## Band gaps of crystals that contain sulfur

For 19 crystals that contain sulfur, the band gaps were calculated with LDA using Quantum ESPRESSO 7.5, and the results are collected in the table. The crystal structures had been relaxed beforehand with PBE. The column for mean atomic mass was filled in from the formulas, not from the calculations.

```
crystal,structure,band gap (eV),mean atomic mass (u)
Cr4AlCuS8,F-43m,0.00,40
NaNiCuS2,P3m1,0.00,42
ZnS2,Pa-3,1.21,43
ZrTiS4,P2_12_12,0.51,45
MnCuS2,R-3m,0.00,46
ZrHfTi2S8,P2,0.48,52
Sr2SCl2,Ibam,2.83,56
ZnBeTeS,R3m,0.81,59
Cu4SeS,Amm2,0.00,61
ZrHfS4,Cmmm,0.26,66
Zn3Cd2TeS4,R3m,0.00,68
HfSnS4,R-3m,0.00,71
TaCu3Se2S2,Cmm2,1.64,74
HfSO,P2_13,2.75,76
TaSO,Cmmm,0.00,76
InSbTeS2,Imm2,0.23,86
Pb8Te3Se3S2,Pm,0.63,146
Pb4Te2SeS,Pm,0.44,149
Pb5Te4S,I4/mmm,0.41,158
```

The values did not reveal any clear link between the band gap and the mean atomic mass.